The table lists the density, formation energy and mean nearest-neighbour distance of 8 crystals of space group Cmmm that contain boron, calculated with SevenNet-0 in SevenNet.

```
crystal	density (g/cm³)	formation energy (eV/atom)	mean nearest-neighbour distance (Å)
ThYNi4B4C2	7.65	-0.54	1.8802
Mo5B6	8.15	-0.56	2.0495
UReB4	12.56	-0.57	1.9869
ThWB4	11.10	-0.61	2.0588
ThMoB4	8.99	-0.64	2.0616
ThVB4	8.25	-0.71	2.0284
Nb5B6	7.30	-0.80	2.1079
Ta5B6	13.54	-0.82	2.1025
```

Of the crystals in the table, Nb5B6 had the largest mean nearest-neighbour distance (2.1079 Å) and ThYNi4B4C2 the smallest mean nearest-neighbour distance (1.8802 Å). In most cases, a larger mean nearest-neighbour distance was accompanied by a lower formation energy. The trend was broken by ThWB4 and ThVB4: although the mean nearest-neighbour distance was larger for ThWB4 (2.0588 Å) than for ThVB4 (2.0284 Å), the formation energy of ThWB4 was higher, at -0.61 eV/atom against -0.71 eV/atom.